The table holds calculated maximum zone-centre phonon frequency without LO shift and minimum optical phonon frequency. It covers 6 crystals that contain mercury. The method is LDA, and the program is CP2K. The mean atomic mass is derived from the formula, not from the calculations.

```
crystal	structure	max. phonon at Γ, no LO shift (cm⁻¹)	min. optical phonon at Γ (cm⁻¹)	mean atomic mass (u)
HgCdSe2	P3m1	189.2	25.72	117.7
ZnHg3S4	Amm2	312.8	18.87	99.4
ZnHg3Se4	Amm2	200.4	16.29	122.9
ZnHg3Te4	Amm2	169.1	16.33	147.2
Zn2CdHgS4	P3m1	347.3	29.79	71.5
ZnCdHgS3	P3m1	335.6	29.27	79.1
```

A higher minimum optical phonon frequency tends to go with a lower mean atomic mass. HgCdSe2 and ZnHg3S4 are one exception to this. The minimum optical phonon frequency of HgCdSe2 is higher (25.72 cm⁻¹ against 18.87 cm⁻¹). Its mean atomic mass is higher (117.7 u against 99.4 u). The series ZnHg3S4 18.87 cm⁻¹, ZnHg3Se4 16.29 cm⁻¹, ZnHg3Te4 16.33 cm⁻¹ replaces one element by the next one down its group. The minimum optical phonon frequency does not follow a single direction.